## Work function, maximum atomic spin moment and surface energy of films with (110) faces

For 7 films with (110) faces, work function, maximum atomic spin moment and surface energy were computed using PBE in VASP, and the results are collected below.

```
crystal        crystal structure    film  work function (eV)  max. spin moment of an atom (μB)  surface energy (J/m²)
Ni2CuIr(110)                Pmmm   4.2 Å                5.11                             0.566                   1.84
CoNi2Cu3(110)               Pmmm   6.2 Å                4.87                             1.776                   1.64
Co(110)                      fcc  15.0 Å                4.41                             1.854                   2.41
Co2Pd(110)                I4/mmm   9.4 Å                4.76                             1.945                   1.90
FeNi(110)                 P4/mmm   7.1 Å                4.58                             2.956                   2.35
Fe2NiNO(110)                I4mm   5.9 Å                4.30                             3.365                   0.84
Mn2ZnNi(110)              P4/mmm   4.1 Å                4.36                             3.720                   1.49
```

Of all entries, Mn2ZnNi(110) has the largest maximum atomic spin moment (3.720 μB) and Ni2CuIr(110) the smallest (0.566 μB). Sorting by work function puts the crystals roughly, but not strictly, in order of falling maximum atomic spin moment. Co2Pd(110) and Co(110) go against this: Co2Pd(110) has the larger work function (4.76 eV against 4.41 eV), yet its maximum atomic spin moment is larger, 1.945 μB against 1.854 μB.